This table covers 9 point defects in crystals that contain silicon. Their maximum gap near the Fermi level and maximum atomic spin moment come from TPSS calculations run in VASP. All calculations use structures previously relaxed with r2SCAN.

| crystal | crystal structure | defect | max. gap near the Fermi level (eV) | max. spin moment of an atom (μB) |
|---|---|---|---|---|
| Si3N4 | P6_3/m | Si vacancy, cell of 27 atoms | 3.26 | 0.7 |
| MgSiN2 | Pna2_1 | Sb-doped, cell of 32 atoms | 0.94 | 0.3 |
| HfSiO4 | I4_1/amd | 25% Na | 4.45 | 0.4 |
| TiSiC2 | R3m | As-doped, cell of 48 atoms | 0.46 | 0.1 |
| HfSi5N8 | I-4 | N vacancy (next to 2 Si), cell of 27 atoms | 1.08 | 0.2 |
| ZrSi5N8 | I-4 | N vacancy (next to 3 Si), cell of 27 atoms | 1.14 | 0.2 |
| MgSiAs2 | I-42d | Ge-doped, cell of 32 atoms | 0.63 | 0.3 |
| Si3SnC4 | P-43m | B-doped, cell of 32 atoms | 0.87 | 0.2 |
| Si2N2O | Cmc2_1 | V-doped, cell of 40 atoms | 1.71 | 0.9 |

The largest maximum gap near the Fermi level in the table belongs to HfSiO4 with 25% Na, at 4.45 eV, and the smallest to As-doped TiSiC2, at 0.46 eV. In most pairs, the crystal with the larger maximum atomic spin moment also has the larger maximum gap near the Fermi level. The tendency fails for Ge-doped MgSiAs2 and the N vacancy in HfSi5N8. Although Ge-doped MgSiAs2 has the larger maximum atomic spin moment, 0.3 μB against 0.2 μB, its maximum gap near the Fermi level of 0.63 eV is smaller than the 1.08 eV of the N vacancy in HfSi5N8. Sb-doped MgSiN2 and the N vacancy in ZrSi5N8 form a further exception. The maximum atomic spin moment of Sb-doped MgSiN2, 0.3 μB, is larger than the 0.2 μB of the N vacancy in ZrSi5N8, but its maximum gap near the Fermi level, 0.94 eV, is smaller than the 1.14 eV of the N vacancy in ZrSi5N8.